The values of band gap, volume per atom and density below were calculated, not measured. They cover 12 crystals that contain magnesium and were obtained with LDA in SIESTA. Unlike the other columns, the mean atomic mass follows from the formula and was not calculated.

| crystal | structure | mean atomic mass (u) | band gap (eV) | volume per atom (Å³) | density (g/cm³) |
|---|---|---|---|---|---|
| Mg2In2HgPb | Pm | 114.3 | 0.00 | 23.0 | 8.25 |
| MgCoNi2C | P4/mmm | 42.5 | 0.00 | 10.4 | 6.81 |
| MgHfSe3 | R-3 | 87.9 | 1.15 | 23.0 | 6.35 |
| MgIn4CdSe8 | F-43m | 87.7 | 0.43 | 25.7 | 5.66 |
| MgAgP | P-62m | 54.4 | 0.00 | 16.8 | 5.38 |
| MgZnSe2 | R-3m | 61.9 | 0.39 | 19.1 | 5.38 |
| Mg3ZnO4 | Pm-3m | 25.3 | 2.53 | 9.2 | 4.56 |
| Mg5Hg3SeS7 | P3m1 | 64.2 | 0.75 | 23.7 | 4.50 |
| Mg3HgSe2S2 | P3m1 | 61.9 | 1.23 | 24.9 | 4.14 |
| Mg3Zn3Se5S | Cm | 58.0 | 1.75 | 23.4 | 4.12 |
| Mg2Zn2Br3Cl5 | P1 | 49.7 | 3.87 | 22.2 | 3.72 |
| MgAl2H8 | P-3m1 | 7.8 | 3.92 | 11.9 | 1.10 |

As a tendency, a larger band gap goes with a lower density. MgHfSe3 and MgAgP go against the tendency. The band gap is larger for MgHfSe3, at 1.15 eV against 0.00 eV. Its density is still higher, at 6.35 g/cm³ against 5.38 g/cm³. Mg3ZnO4 and Mg3HgSe2S2 form one more exception. Mg3ZnO4 has the larger band gap of the two, 2.53 eV against 1.23 eV. Its density is higher all the same, 4.56 g/cm³ against 4.14 g/cm³. Measured volumes are usually slightly larger than those from LDA. This makes the calculated densities slightly too high.